The table lists density and elastic constant C44 for 13 crystals of three elements, all calculated at the MACE-MPA-0 level with MACE.

| crystal | structure | density (g/cm³) | C44 (GPa) |
|---|---|---|---|
| Al3Cu3Ir2 | P-6m2 | 9.213 | 28.67 |
| Sc2PtIr | P4/mmm | 11.439 | 71.58 |
| CoPdPt | P3m1 | 13.912 | 69.92 |
| Al3NiCu | P3m1 | 4.747 | 74.14 |
| MnNi4Cu3 | I4/mmm | 8.519 | 110.44 |
| CoNiCu2 | R-3m | 8.940 | 59.57 |
| Ce2TiO6 | P-3m1 | 6.410 | 109.86 |
| W4GeC3 | P-43m | 11.310 | 4.73 |
| PtGeAs | half-Heusler | 9.974 | 25.51 |
| HfTi2C3 | I4/mmm | 7.718 | 171.25 |
| AlCuAg2 | P4/mmm | 8.164 | 50.19 |
| Ti3C2N | P-3m1 | 5.027 | 210.63 |
| VMnP2 | P-3m1 | 5.488 | 203.51 |

The density ranges from 4.747 g/cm³ for Al3NiCu to 13.912 g/cm³ for CoPdPt. Sorting by elastic constant C44 puts the crystals roughly, but not strictly, in order of falling density. Not every pair fits. Sc2PtIr has 71.58 GPa for the elastic constant C44 and Al3Cu3Ir2 has 28.67 GPa, but the density of Sc2PtIr (11.439 g/cm³) is higher than that of Al3Cu3Ir2 (9.213 g/cm³). Splitting the table, the 3 crystals that contain platinum give a mean density of 11.775 g/cm³, and the remaining ones 7.554 g/cm³.